### Nitrogen vacancies, with maximum gap near the Fermi level and defect formation energy

For each of 11 nitrogen vacancies, maximum gap near the Fermi level and defect formation energy are given. These were obtained with PBEsol, run in SIESTA.

| crystal | crystal structure | defect | max. gap near the Fermi level (eV) | defect formation energy (eV) |
|---|---|---|---|---|
| Si2GeN4 | P2_1/m | N vacancy (site 3 of 4), cell of 27 atoms | 1.1 | 5.46 |
| Sc5InN6 | P2/m | N vacancy (site 4 of 4), cell of 23 atoms | 0.5 | 4.56 |
| Sc2AlInN4 | P3m1 | N vacancy (next to 1 Al and 3 Sc), cell of 31 atoms | 1.1 | 4.61 |
| AlN | wurtzite | N vacancy, −0.5% biaxial strain in the (0001) plane, cell of 35 atoms | 2.8 | 6.45 |
| Ge3N4 | Fd-3m | N vacancy, cell of 27 atoms | 0.8 | 2.57 |
| B2PN | R3m | N vacancy, cell of 51 atoms | 0.3 | 2.29 |
| Si3Ge3N8 | Pm | N vacancy (site 6 of 8), cell of 27 atoms | 1.1 | 4.71 |
| GaIn3N4 | P3m1 | N vacancy (site 3 of 4), cell of 31 atoms | 0.8 | 2.47 |
| Sc2InN3 | P2_1/m | N vacancy (next to 1 In and 5 Sc), cell of 23 atoms | 1.1 | 3.81 |
| ScAlInN3 | P3m1 | N vacancy (next to 3 Al and 3 In), cell of 23 atoms | 1.0 | 3.02 |
| Ge2N2O | Cmc2_1 | N vacancy, cell of 29 atoms | 1.2 | 2.88 |

A larger maximum gap near the Fermi level mostly goes with a higher defect formation energy here. Compare the N vacancy in Ge2N2O (maximum gap near the Fermi level 1.2 eV, defect formation energy 2.88 eV) with the N vacancy in Sc5InN6 (maximum gap near the Fermi level 0.5 eV, defect formation energy 4.56 eV). The N vacancy in Ge2N2O has the larger maximum gap near the Fermi level, yet the lower defect formation energy. The defects carry no charge. Atoms are exchanged with the pure elements in the energies given.